Mean nearest-neighbour distance, density and formation energy of crystals of space group P-3m1

For 15 crystals of space group P-3m1, the mean nearest-neighbour distance, density and formation energy were calculated with MACE-MPA-0, using MACE 0.3.16, and the results are collected in the following table.

| crystal | mean nearest-neighbour distance (Å) | density (g/cm³) | formation energy (eV/atom) |
|---|---|---|---|
| Zr2TiO6 | 2.14 | 5.6 | -3.266 |
| PdIr | 2.72 | 16.7 | 0.054 |
| TiNbN2 | 2.16 | 6.7 | -1.279 |
| Sr2CaS3 | 2.96 | 3.3 | -2.145 |
| ZrPb2O6 | 2.27 | 8.8 | -1.726 |
| BaSr2Zr3O9 | 2.27 | 5.4 | -3.361 |
| Ga3Ni2 | 2.44 | 7.6 | -0.413 |
| Sr3MgNb2O9 | 2.16 | 5.1 | -3.020 |
| Ga3Ag2 | 2.69 | 7.2 | 0.036 |
| Ca2SiO4 | 1.81 | 3.0 | -3.093 |
| HgPt2Se3 | 2.56 | 10.1 | -0.351 |
| Li4AlGa3O8 | 1.84 | 3.7 | -2.075 |
| KBa2Nb3O9 | 2.22 | 5.8 | -2.832 |
| LaYSc2O6 | 2.13 | 4.7 | -3.650 |
| AlIn2Sb3 | 2.96 | 6.3 | 0.011 |

The density is highest for PdIr, at 16.7 g/cm³, and lowest for Ca2SiO4, at 3.0 g/cm³. As the formation energy increases, the density mostly increases too. Sr2CaS3 and Zr2TiO6 form an exception: with formation energy values of -2.145 eV/atom and -3.266 eV/atom, the density of Sr2CaS3 (3.3 g/cm³) is lower than that of Zr2TiO6 (5.6 g/cm³). Of the crystals in the table, 8 contain oxygen. Their mean density is 5.3 g/cm³, and that of the others 8.3 g/cm³.